GPAW calculations at the r2SCAN level were carried out for 7 crystals of the NiAs type, and the resulting Poisson's ratio, lattice parameter c and volume per atom are tabulated below.

```
crystal  Poisson's ratio   c (Å)  volume per atom (Å³)
TaC                0.245  5.5117                11.725
TaAs               0.259  6.9953                17.347
HfC                0.234  5.7430                13.252
BeSe               0.395  5.5521                14.852
SiGe               0.319  5.8595                17.847
GeSn               0.342  6.7939                24.186
AlN                0.202  4.8491                 8.457
```

The highest Poisson's ratio in the table is found for BeSe (0.395), the lowest for AlN (0.202). The volume per atom is mostly larger where the Poisson's ratio is higher. Against this trend, the volume per atom of BeSe (14.852 Å³) is smaller than that of SiGe (17.847 Å³), even though the Poisson's ratio of BeSe (0.395) is higher than that of SiGe (0.319).